The table below lists the maximum zone-centre phonon frequency without LO shift and Fermi velocity of 15 crystals that contain copper, calculated with PBEsol in the unnamed plane-wave code.

| crystal | structure | max. phonon at Γ, no LO shift (cm⁻¹) | mean Fermi velocity (×10⁵ m/s) |
|---|---|---|---|
| InCuAgPd | F-43m | 176.31 | 11.11 |
| In2CuIr | P4/mmm | 199.63 | 4.40 |
| TaCuRu2 | Heusler | 200.98 | 3.03 |
| NbCu2Pt | P4/mmm | 213.40 | 2.98 |
| CuIrMo2 | P4mm | 217.16 | 2.23 |
| Ta2CuRu | I4/mmm | 222.97 | 4.77 |
| Al2CuAg | Heusler | 237.79 | 8.96 |
| CuAgRu2 | Pmmm | 239.37 | 3.27 |
| TiCu | R-3m | 250.95 | 3.37 |
| AlCuAg | Imm2 | 259.24 | 10.95 |
| TiCuIrW | P4mm | 276.22 | 2.54 |
| CuGeAsSe | R3m | 279.23 | 4.40 |
| Cu2PdSn | P-6m2 | 281.95 | 7.51 |
| Hf2AlCu | Heusler | 304.64 | 2.93 |
| AlNiCuIr | Pmmm | 373.20 | 3.74 |

Taken across the table, maximum zone-centre phonon frequency without LO shift and Fermi velocity vary without any evident pattern between them. Of the crystals in the table, 4 contain silver. Their Fermi velocity averages 8.57 ×10⁵ m/s, against 3.81 ×10⁵ m/s for the others. Al2CuAg and CuAgRu2 have nearly the same maximum zone-centre phonon frequency without LO shift (237.79 cm⁻¹ and 239.37 cm⁻¹), yet their Fermi velocity values differ clearly, at 8.96 ×10⁵ m/s against 3.27 ×10⁵ m/s.